# Maximum shift of a host atom and outward shift of the neighbours for a set of tungsten vacancies

With MACE-MPA-0 in MACE, the maximum shift of a host atom and outward shift of the neighbours were calculated for 9 tungsten vacancies. The table collects the results.

```
crystal,crystal structure,defect,max. shift of a host atom (Å),mean outward shift of neighbours (Å)
TaW5Mo2,Pm,"W vacancy (next to 1 Mo, 1 Ta and 6 W), cell of 31 atoms",0.054,0.0
Nb2W3Mo2,R3m,"W vacancy (next to 4 Mo, 4 Nb and 6 W), cell of 27 atoms",0.072,0.0
W2As3,C2/m,"W vacancy (8-fold site), cell of 29 atoms",0.237,-0.1
WSe2,–,"W vacancy, sheet, cell of 35 atoms",0.150,-0.1
Cr2WSi6,C222,"W vacancy, cell of 35 atoms",0.134,-0.1
Al5W,P6_322,"W vacancy, cell of 47 atoms",0.061,0.0
WMo3N2,Pmm2,"W vacancy (site 1 of 2), cell of 23 atoms",0.182,0.0
W2MoSi6,C222,"W vacancy, cell of 35 atoms",0.130,-0.1
W3MoO12,P4,"W vacancy (site 3 of 3), cell of 31 atoms",1.178,-0.2
```

The largest maximum shift of a host atom in the table belongs to the W vacancy in W3MoO12, at 1.178 Å, and the smallest to the W vacancy in TaW5Mo2, at 0.054 Å. Crystals with a larger maximum shift of a host atom mostly have a smaller outward shift of the neighbours, though not every pair follows this. For the W vacancy in WMo3N2 and the W vacancy in W2MoSi6 the tendency is reversed: maximum shift of a host atom 0.182 Å against 0.130 Å, outward shift of the neighbours 0.0 Å against -0.1 Å, so the W vacancy in WMo3N2 has the larger maximum shift of a host atom but the larger outward shift of the neighbours.